For this exercise we calculated the density of states near the Fermi level and distance to the site's neighbours of 8 point defects in crystals that contain bismuth with HSE06, using the unnamed plane-wave code, and collected the results in the table.

```
crystal    crystal structure                      defect  DOS within 0.4 eV of the Fermi level (states/eV per atom)  mean distance to neighbours (Å)
AgPtBi2                P-3m1  Sb-doped, cell of 36 atoms                                                      0.307                            2.846
Cu3BiSe4               I-42m  Sn-doped, cell of 32 atoms                                                      0.283                            2.564
Ag4SnBi                F-43m  Si-doped, cell of 24 atoms                                                      0.283                            3.353
Sc2BiP              P6_3/mmc  Sb-doped, cell of 32 atoms                                                      0.263                            2.937
Hf4BiAsP2              P-6m2   Y-doped, cell of 32 atoms                                                      0.261                            2.667
Bi                      R-3m  Cd-doped, cell of 32 atoms                                                      0.223                            3.364
Pd9Sn2Bi              P4/mmm                    12.5% Cd                                                      0.189                            2.854
La2BiO2               I4/mmm   N-doped, cell of 25 atoms                                                      0.146                            2.312
```

No crystal in the table exceeds Sb-doped AgPtBi2 in density of states near the Fermi level (0.307 states/eV per atom), and none falls below N-doped La2BiO2 (0.146 states/eV per atom). In this table the density of states near the Fermi level and the distance to the site's neighbours show no clear relation to each other.